## Crystals that contain magnesium: elastic constant C11, maximum zone-centre phonon frequency without LO shift, elastic constant C44 and formation energy

What follows are the calculated elastic constant C11, maximum zone-centre phonon frequency without LO shift, elastic constant C44 and formation energy of 11 crystals that contain magnesium. The method was PBE, and the program was GPAW 26.7.0.

```
crystal                C11 (GPa)  max. phonon at Γ, no LO shift (cm⁻¹)  C44 (GPa)  formation energy (eV/atom)
Mg4PCl5 (P-62m)             45.8                                   369       17.2                       −1.50
LiMgSb (half-Heusler)       50.8                                   388       27.7                       −0.37
Mg4TeSe3 (P-43m)            53.9                                   307       21.5                       −1.15
MgHg2Te3 (I-4m2)            56.1                                   245       17.5                       −0.41
LiMg2Pt (Heusler)           93.9                                   357       53.9                       −0.61
MgZn2Se2S (I-4m2)           96.0                                   329       29.8                       −0.91
MgTiSe3 (R-3)               96.8                                   289       24.4                       −1.08
MgAg3 (Cu3Au type)          97.4                                   207       42.4                       −0.17
MgSe (rock salt)           114.7                                   173       42.5                       −1.24
MgZn2CdO4 (P3m1)           156.4                                   563       31.1                       −1.58
MgSnN2 (P-4m2)             246.7                                   575       88.8                       −0.31
```

The elastic constant C44 is highest for MgSnN2 (88.8 GPa) and lowest for Mg4PCl5 (17.2 GPa). There is a clear tendency here. The elastic constant C11 is usually higher when the elastic constant C44 is higher. LiMg2Pt and MgZn2CdO4 break the pattern. The elastic constant C44 of LiMg2Pt, 53.9 GPa, is higher than the 31.1 GPa of MgZn2CdO4. Even so, its elastic constant C11 is lower: 93.9 GPa against 156.4 GPa. LiMgSb and MgHg2Te3 also go against the trend. LiMgSb has the higher elastic constant C44, at 27.7 GPa against 17.5 GPa. Yet its elastic constant C11 of 50.8 GPa is lower than the 56.1 GPa of MgHg2Te3.